## Calculated outward shift of the neighbours and defect formation energy of point defects in crystals that contain germanium

The outward shift of the neighbours and defect formation energy of 16 point defects in crystals that contain germanium are collected here. Each value is the result of a calculation with SevenNet-0 in SevenNet.

```
crystal,crystal structure,defect,mean outward shift of neighbours (Å),defect formation energy (eV)
SiGe5Sn2,P3m1,"Ge vacancy (site 1 of 5), −2.4% biaxial strain in the (0001) plane, cell of 31 atoms",-0.610,0.259
SiGe,Pmma,"Si-on-Ge antisite, −1.2% biaxial strain in the (100) plane, cell of 32 atoms",-0.039,-0.034
GeO2,P4_2/mnm,"O vacancy, cell of 23 atoms",0.002,4.734
HfGeSn2O8,Cmm2,"O vacancy (site 3 of 4), cell of 23 atoms",-0.175,3.912
Si3Ge3Sn2,Pm,"Sn-on-Si antisite (next to 1 Ge and 3 Sn), cell of 32 atoms",0.203,0.200
Si4Ge7Sn,P3m1,"Si vacancy (site 4 of 4), cell of 35 atoms",-0.249,1.244
SiGe3O8,C2/m,"Ge-on-Si antisite, cell of 48 atoms",0.080,2.850
SiGe7,Amm2,"Si vacancy, cell of 31 atoms",-0.278,1.125
SiGeO4,Cmmm,"Ge-on-Si antisite, cell of 48 atoms",0.075,3.035
Ge9Sn,R3m,"Sn-on-Ge antisite (site 3 of 9), cell of 30 atoms",0.122,0.185
Zr3GeO8,I-42m,"O vacancy (3-fold site), cell of 23 atoms",0.063,6.023
YAl2Ge2,P-3m1,"Y vacancy, cell of 29 atoms",-0.028,2.202
ZrHfGe2O8,I-4,"Zr-on-Ge antisite (site 1 of 2), cell of 24 atoms",0.201,-4.306
SiGeSn2O8,C2/m,"Ge-on-Sn antisite, cell of 36 atoms",-0.113,0.071
SiGe5,P3m1,"Ge-on-Si antisite, cell of 24 atoms",0.039,-0.017
MnGeP2Se6,–,"Se vacancy, sheet, cell of 29 atoms",-0.286,0.352
```

The defect formation energy ranges from -4.306 eV for the Zr-on-Ge antisite in ZrHfGe2O8 to 6.023 eV for the O vacancy in Zr3GeO8. Sorted by defect formation energy, the crystals show no orderly pattern in their outward shifts of the neighbours. Defect energies are for neutral defects, with atoms exchanged with the pure elements.